### Worked example: work function, density of states near the Fermi level and mean nearest-neighbour distance of films that contain platinum

The work function, density of states near the Fermi level and mean nearest-neighbour distance of 13 films that contain platinum were calculated with PBEsol in the unnamed code, and the results are collected in the following table.

| crystal | crystal structure | film | work function (eV) | DOS within 0.2 eV of the Fermi level (states/eV per atom) | mean nearest-neighbour distance (Å) |
|---|---|---|---|---|---|
| Ni3PtSi4(001) | – | 9 Å, Pt at the surface | 4.925 | 0.32 | 2.3404 |
| Ni2PtSi3(001) | – | 8 Å, Pt at the surface | 4.745 | 0.37 | 2.2873 |
| NiPt3Si4(010) | P2_1/m | 8.8 Å | 4.967 | 0.37 | 2.3303 |
| Pt2Si(10-10) | P-62m | 5.6 Å | 5.228 | 0.40 | 2.3775 |
| PdPtGe2(010) | – | 7 Å, Pd at the surface | 4.663 | 0.40 | 2.4643 |
| PtSn4(110) | Ccce | 5.6 Å | 4.407 | 0.41 | 2.6736 |
| NiPtSi(100) | I-4m2 | 9.7 Å | 5.135 | 0.43 | 2.3391 |
| PdPt2Sn6(10-10) | P-3m1 | 11.8 Å | 4.424 | 0.48 | 2.7194 |
| AlCu3Pt4(100) | I4/mmm | 5.9 Å | 5.179 | 0.50 | 2.5668 |
| Al2Pt(311) | – | 7 Å, Al at the surface | 4.532 | 0.54 | 2.4658 |
| ZrPtGe2(010) | Pmn2_1 | 6.2 Å | 3.954 | 0.59 | 2.5954 |
| TiPt3(111) | Cu3Au type | 6.8 Å | 5.280 | 0.69 | 2.6921 |
| Fe3NiPdPt(010) | Amm2 | 5.5 Å | 4.875 | 0.92 | 2.4956 |

The density of states near the Fermi level ranges from 0.32 states/eV per atom for Ni3PtSi4(001) up to 0.92 states/eV per atom for Fe3NiPdPt(010). The density of states near the Fermi level and the mean nearest-neighbour distance tend to rise together: where the density of states near the Fermi level is higher, the mean nearest-neighbour distance is usually larger too. Fe3NiPdPt(010) and PdPt2Sn6(10-10) go against this tendency. Fe3NiPdPt(010) has the higher density of states near the Fermi level (0.92 states/eV per atom against 0.48 states/eV per atom), yet its mean nearest-neighbour distance is smaller: 2.4956 Å against 2.7194 Å. Among the crystals, 5 contain silicon. Their mean density of states near the Fermi level is 0.38 states/eV per atom, against 0.57 states/eV per atom for the others.